The 9 films that contain arsenic in the following table were each treated with PBE in GPAW 26.7.0, and the table shows the calculated electron affinity, surface energy and mean nearest-neighbour distance.

```
crystal	crystal structure	film	electron affinity (eV)	surface energy (J/m²)	mean nearest-neighbour distance (Å)
GaInAs2(100)	C2	14.8 Å	4.320	0.490	2.5343
AlIn2SbAs2(100)	Imm2	4.4 Å	3.807	0.380	2.5692
Al2Ga3As5(100)	Imm2	6.1 Å	4.803	0.671	2.4781
Ga5Sb4As(100)	Imm2	8.7 Å	3.986	0.452	2.6009
K4BeAsP(11-20)	R3m	8.5 Å	2.504	0.325	2.6993
AlInAsP(11-20)	R3m	4.1 Å	3.625	0.452	2.4100
Al4GaAs5(100)	Imm2	4.1 Å	3.643	0.551	2.4194
ZnAs(001)	Pbca	11.5 Å	4.103	0.389	2.4478
Al2AsP(010)	Cm	6.0 Å	5.077	0.849	2.3850
```

- On the whole, the surface energy is higher where the electron affinity is larger.
- The trend does not hold everywhere. Compare ZnAs(001) and Al4GaAs5(100), with an electron affinity of 4.103 eV and 3.643 eV respectively. Although ZnAs(001) has the larger electron affinity, its surface energy of 0.389 J/m² is lower than the 0.551 J/m² found for Al4GaAs5(100).
- The largest electron affinity here is that of Al2AsP(010), 5.077 eV, and the smallest is found for K4BeAsP(11-20), 2.504 eV.